## Calculated mean nearest-neighbour distance and density for crystals of space group Cm that contain sulfur

The values in the table are computed ones: the mean nearest-neighbour distance and density of 14 crystals of space group Cm that contain sulfur, from PET-OMAD-S runs in UPET.

| crystal | mean nearest-neighbour distance (Å) | density (g/cm³) |
|---|---|---|
| Li3V3SeS5 | 2.357 | 3.922 |
| Zn5CdSe3S3 | 2.380 | 4.942 |
| Mg3ZnSe3S | 2.457 | 3.483 |
| MgHgS2 | 2.476 | 5.030 |
| Zn4Te3S | 2.480 | 5.466 |
| Mg6Se5S | 2.529 | 3.106 |
| CdHgS2 | 2.529 | 6.256 |
| Hg3SeS2 | 2.557 | 7.795 |
| Ge4TeSeS2 | 2.565 | 5.270 |
| KNa3Ag8S6 | 2.591 | 5.301 |
| Cd6Se5S | 2.597 | 5.530 |
| Cd6Te3Se2S | 2.647 | 5.668 |
| CdPbS2 | 2.756 | 7.058 |
| Pb6Se5S | 2.939 | 6.737 |

The density and the mean nearest-neighbour distance broadly move together here. Where the density is higher, the mean nearest-neighbour distance is mostly larger too. The tendency does not hold for Hg3SeS2 and Cd6Te3Se2S. The density of Hg3SeS2 is higher, 7.795 g/cm³ compared with 5.668 g/cm³, but its mean nearest-neighbour distance, 2.557 Å, is smaller than that of Cd6Te3Se2S, 2.647 Å. CdHgS2 and KNa3Ag8S6 do not follow the tendency either. With 6.256 g/cm³ for CdHgS2 and 5.301 g/cm³ for KNa3Ag8S6, the density is higher for CdHgS2, while the mean nearest-neighbour distance is smaller for CdHgS2, at 2.529 Å against 2.591 Å. If we split the table into the 3 crystals that contain magnesium and the rest, the mean density comes out at 3.873 g/cm³ and 5.813 g/cm³ respectively.